This table gives calculated values, not measured ones: the maximum zone-centre phonon frequency without LO shift, minimum optical phonon frequency and density of 7 crystals of two elements, obtained with MACE-MPA-0 in MACE 0.3.16.

```
crystal             max. phonon at Γ, no LO shift (cm⁻¹)  min. optical phonon at Γ (cm⁻¹)  density (g/cm³)
TiH (P4_2/mmc)                                   1427.32                            166.9             4.08
Al5Co (R-3c)                                      345.70                            -26.2             3.71
Hf3V2 (P3m1)                                      264.22                            -26.9            11.10
Pd3Ru (Cu3Au type)                                188.54                            118.3            11.71
NiW2 (fluorite)                                   177.32                             82.5            14.96
BaGe2 (CdI2 type)                                 170.08                            102.9             5.45
KI (NiAs type)                                    129.11                             42.3             2.93
```

NiW2 has the highest density in the table, at 14.96 g/cm³, and KI the lowest, at 2.93 g/cm³. The density does not follow the minimum optical phonon frequency in any clear way here.

Negative entries in the phonon table represent imaginary frequencies. Any such mode indicates that the structure, as given, is not stable.